### Electron affinity and band gap of films that contain selenium, computed values

The electron affinity and band gap of the 12 films that contain selenium in the following table are calculated values, obtained with PBE as implemented in CP2K 2026.2. Each structure entered these calculations after a prior relaxation with PBEsol.

```
crystal           crystal structure                     film  electron affinity (eV)  band gap (eV)
Sc2Sb2Te5Se(010)                 Cm                    8.0 Å                   4.445            0.3
Pb3Te2Se(10-10)               P-3m1                    7.7 Å                   3.998            0.6
HfSe2(001)                   P2_1/c                   12.9 Å                   4.350            1.0
Bi2Sb2Te5Se(010)                 Cm                    4.3 Å                   3.531            1.2
Hg2SeS(010)                      Cm                    6.4 Å                   4.364            1.2
GeSe2(110)                    I-42d                   10.2 Å                   4.500            1.4
CdPbSeS(11-20)                  R3m                    6.3 Å                   3.745            1.6
CsBSe3(001)                  P2_1/c                    8.9 Å                   2.849            1.7
Na3PSeS3(001)                     –  14 Å, Se at the surface                   3.601            2.2
Zn3SeS2(11-20)                 P3m1                    3.9 Å                   3.206            2.7
Mg5Se2S3(010)                    Cm                    4.1 Å                   3.260            3.4
BaSeO3(010)                  P2_1/m                    5.6 Å                   1.771            4.4
```

The band gap is largest for BaSeO3(010), at 4.4 eV, and smallest for Sc2Sb2Te5Se(010), at 0.3 eV. There is a general tendency for the band gap to be smaller in crystals whose electron affinity is larger.

This is not without exceptions. GeSe2(110), whose electron affinity of 4.500 eV is larger than that of Pb3Te2Se(10-10) (3.998 eV), has a band gap of 1.4 eV, which is larger than the 0.6 eV of Pb3Te2Se(10-10). Taken separately, the 3 crystals that contain tellurium average 0.7 eV in band gap, and the rest average 2.2 eV.